Crystals of space group Pc that contain nitrogen: band gaps

I calculated the band gaps of 10 crystals of space group Pc that contain nitrogen with HSE06@PBE, using GPAW, and put the results in the table below. Before these calculations, the geometries had already been relaxed with PBEsol. The average atomic mass is fixed by the formula, so it doesn't depend on the calculations.

| crystal | band gap (eV) | mean atomic mass (u) |
|---|---|---|
| MgZnSi2N4 | 5.011 | 25.2 |
| AlGaIn2N4 | 1.994 | 47.8 |
| Zn2SiSnN4 | 2.651 | 41.7 |
| Mg2GeSnN4 | 2.984 | 37.0 |
| HfWN2O2 | 1.983 | 70.4 |
| ZrWN2O2 | 1.953 | 55.8 |
| Li2GeSnN2O2 | 3.619 | 33.2 |
| Zn2GeSnN4 | 2.078 | 47.3 |
| Mg2SiGeN4 | 4.766 | 25.7 |
| Mg2SiSnN4 | 3.527 | 31.4 |

The band gap ranges from 1.953 eV for ZrWN2O2 up to 5.011 eV for MgZnSi2N4. In general, the mean atomic mass goes down as the band gap goes up. Where the band gap is larger, the mean atomic mass tends to be lower. One case that doesn't fit is HfWN2O2 compared with ZrWN2O2. The band gap of HfWN2O2 is 1.983 eV and that of ZrWN2O2 is 1.953 eV, but the mean atomic mass of HfWN2O2 (70.4 u) is higher than the 55.8 u of ZrWN2O2.